Table of shear modulus, density and bulk modulus for crystals that contain phosphorus

In this experiment the shear modulus, density and bulk modulus of 7 crystals that contain phosphorus were computed with PBE+D4, and VASP 6.6.1 was used for all runs. The table collects the results.

| crystal | shear modulus (GPa) | density (g/cm³) | bulk modulus (GPa) |
|---|---|---|---|
| InP (zinc blende) | 31.3 | 4.737 | 66 |
| AlIn3P4 (P-43m) | 34.3 | 4.275 | 71 |
| AlInP2 (P-4m2) | 38.4 | 3.730 | 77 |
| GaInP2 (P-4m2) | 40.0 | 4.512 | 74 |
| Al3InP4 (P-43m) | 42.3 | 3.100 | 83 |
| AlP (zinc blende) | 47.4 | 2.378 | 89 |
| GaP (zinc blende) | 53.6 | 4.172 | 86 |

The bulk modulus and the density move mostly in opposite directions: a higher bulk modulus usually goes with a lower density. GaInP2 and AlIn3P4 go against this tendency: GaInP2 has the higher bulk modulus (74 GPa against 71 GPa), yet its density is higher, 4.512 g/cm³ against 4.275 g/cm³. Moving one element down its group gives the series AlP 2.378 g/cm³, GaP 4.172 g/cm³, InP 4.737 g/cm³, and the density rises throughout. Averaged over the 4 crystals that contain aluminium, the density is 3.371 g/cm³, and over the remaining ones it is 4.474 g/cm³.